Below you will find distance to the site's neighbours and change in volume per atom of 18 point defects in crystals that contain chlorine. The numbers come from MACE-MPA-0+D3(BJ) calculations run in MACE.

| crystal | crystal structure | defect | mean distance to neighbours (Å) | change in volume (%) |
|---|---|---|---|---|
| Na3ClO | Pm-3m | Pb-doped, cell of 40 atoms | 2.37 | 3.099 |
| ZrCl4 | P2/c | I-doped, cell of 30 atoms | 2.92 | 2.780 |
| LiCl | rock salt | S-doped, cell of 54 atoms | 2.37 | 2.599 |
| MgZnCl4 | C2/m | Bi-doped, +1.6% biaxial strain in the (100) plane, cell of 36 atoms | 2.71 | 2.578 |
| CsClO3 | P2_1/m | 25% Se | 1.71 | 1.860 |
| MgCl2 | CdI2 type | S-doped, +1% biaxial strain in the (0001) plane, cell of 54 atoms | 2.40 | 1.436 |
| SrCl2 | fluorite | Br-doped, cell of 24 atoms | 3.07 | 1.117 |
| GaCuPCl | I2_12_12_1 | 25% Zn | 2.30 | 1.095 |
| Cs2NaLaCl6 | Fm-3m | Br-doped, cell of 30 atoms | 2.87 | 0.831 |
| CsCl | rock salt | S-doped, cell of 32 atoms | 3.39 | 0.369 |
| SbI3Cl8 | P-1 | 11.1% Se | 2.65 | 0.109 |
| LiInAsCl | R3m | Se-doped, cell of 28 atoms | 2.49 | −0.071 |
| Li5CuCl6 | P3m1 | Cd-doped, cell of 36 atoms | 2.56 | −0.327 |
| Hg3S2Cl2 | I2_13 | 25% Se | 2.68 | −0.496 |
| Cs2LiYCl6 | Fm-3m | Rb-doped, cell of 40 atoms | 3.66 | −0.636 |
| AgCl | rock salt | 6.25% S | 2.56 | −0.702 |
| ZrI2Cl2 | P2/c | S-doped, cell of 30 atoms | 2.45 | −1.553 |
| CaCl2 | Pnnm | 6.25% S | 2.70 | −1.885 |

- The change in volume per atom is largest for Pb-doped Na3ClO, at 3.099 %, and smallest for CaCl2 with 6.25% S, at −1.885 %.
- There is no obvious pattern connecting distance to the site's neighbours with change in volume per atom in the table.
- Close distance to the site's neighbours values do not guarantee close change in volume per atom values. SbI3Cl8 with 11.1% Se and CaCl2 with 6.25% S sit at 2.65 Å and 2.70 Å for distance to the site's neighbours, but at 0.109 % and −1.885 % for change in volume per atom.